The table lists band gaps for 18 crystals that contain arsenic, calculated with PBE in PySCF. Before these calculations, each structure was relaxed with PBEsol. Mean atomic masses follow from the formulas, not from the calculations.

| crystal | band gap (eV) | mean atomic mass (u) |
|---|---|---|
| Al3AsP2 (Imm2) | 1.528 | 36.3 |
| K2HgAs (P6_3/mmc) | 0.000 | 88.4 |
| Al3InAsP3 (Amm2) | 0.960 | 45.5 |
| AlB3As4 (P-43m) | 0.852 | 44.9 |
| KEuPt2As2 (P-3m1) | 0.000 | 121.8 |
| ScAlAsP (Pmn2_1) | 0.000 | 44.5 |
| Ca3AsN (Pm-3m) | 0.632 | 41.8 |
| In3As2P (P3m1) | 0.000 | 87.5 |
| Zn6AsP3 (R-3m) | 0.000 | 56.0 |
| GaAs (zinc blende) | 0.337 | 72.3 |
| Rh4SiAs (R-3m) | 0.000 | 85.8 |
| SiPbAs2 (R3m) | 0.000 | 96.3 |
| B4AsN3 (P-43m) | 0.609 | 20.0 |
| TaNb3As2P2 (Cm) | 0.000 | 83.9 |
| Al6Sb3As2P (Cm) | 0.436 | 59.0 |
| Al2AsP (Cm) | 1.492 | 40.0 |
| In4AsP3 (Amm2) | 0.356 | 78.4 |
| SnAsO3 (Fm-3m) | 0.454 | 48.3 |

As the band gap rises, the mean atomic mass mostly falls. In4AsP3 is an exception: its band gap is larger than that of ScAlAsP (0.356 eV against 0.000 eV), yet its mean atomic mass is higher (78.4 u against 44.5 u). For the 6 crystals that contain aluminium, the band gap averages 0.878 eV. The remaining crystals average 0.199 eV.